## Computed densities of states near the Fermi level of crystals that contain rhodium

For 19 crystals that contain rhodium, the densities of states near the Fermi level were calculated at the PBEsol level in FLEUR. The results are tabulated below. Before these calculations, all structures were relaxed with PBE. The mean atomic mass was not a result of the calculations. It followed from the chemical formula.

```
crystal,DOS within 0.2 eV of the Fermi level (states/eV per atom),mean atomic mass (u)
Rh3W (P6_3/mmc),0.8,123.1
YRh3B (Pm-3m),0.7,81.7
Co2PtRh (R-3m),1.2,104.0
Co2RhIr (R-3m),1.5,103.2
Al3Ni2Rh (P4/mmm),0.4,50.2
Rh5Ir (C2/m),1.3,117.8
Al4NiRhRu2 (R-3m),0.2,59.0
Fe3RhN (Pm-3m),0.9,56.9
ScRh3B (Pm-3m),0.7,72.9
Al2PtRh (P4/mmm),0.4,88.0
Al3CuRh (P-3m1),0.3,49.5
Fe5Rh4Ir (P4/m),1.0,88.3
Fe5CoRh4 (P4/m),0.9,75.0
Al4CuRh (P4/mmm),0.5,45.7
AlRh (C2/m),0.5,64.9
Al2NiRh (P4/mmm),0.4,53.9
Co4AgRh (P-6),0.8,74.4
RhRu4 (I4/mmm),1.1,101.4
BaAgRhAs2 (I-4m2),0.7,99.6
```

- Crystals with a higher density of states near the Fermi level generally had a higher mean atomic mass as well.
- Against the tendency, Fe3RhN shows a higher density of states near the Fermi level than Al2PtRh (0.9 states/eV per atom vs. 0.4 states/eV per atom), while its mean atomic mass is lower (56.9 u vs. 88.0 u).
- Of the entries, 3 contain iridium. Their mean density of states near the Fermi level was 1.3 states/eV per atom, against 0.7 states/eV per atom for the others.
- The upper end of the density of states near the Fermi level range was 1.5 states/eV per atom, for Co2RhIr. The lower end was 0.2 states/eV per atom, for Al4NiRhRu2.